The minimum direct gap, volume per atom and density of crystals of four elements

For 9 crystals of four elements I calculated the minimum direct gap, volume per atom and density with r2SCAN, running the calculations in VASP 6.6.1. The results are in the table that follows. The mean atomic mass is given by the formula and does not depend on the calculations. Calculations of this kind do not show whether all of these crystals can be made, and some of them exist only on paper.

```
crystal     structure  minimum direct gap (eV)  mean atomic mass (u)  volume per atom (Å³)  density (g/cm³)
KInTeS           Pmm2                     0.52                  78.4                36.881             3.53
MgZn2Te2Se       P3m1                     1.07                  81.5                28.053             4.83
NaAuRe2O8         I-4                     1.53                  60.0                13.852             7.20
Y2Al3B3N8          Pm                     1.79                  25.2                10.252             4.08
Ba2TaGaO6      P4/mmm                     2.10                  62.1                13.313             7.75
GaInTeS2         Imm2                     2.22                  75.3                29.046             4.30
RbHf2AlO6      P4/mmm                     3.18                  56.5                14.196             6.61
Ba2ZrGeO6       Fm-3m                     4.48                  53.5                13.248             6.70
Li2AlGaO4        C2/m                     5.98                  21.8                 8.405             4.31
```

Crystals with a larger minimum direct gap mostly have a lower mean atomic mass. Compare GaInTeS2 with NaAuRe2O8. Although GaInTeS2 has the larger minimum direct gap, 2.22 eV against 1.53 eV, its mean atomic mass of 75.3 u is higher than that of NaAuRe2O8, 60.0 u. I find the largest minimum direct gap for Li2AlGaO4, 5.98 eV, and the smallest for KInTeS, 0.52 eV.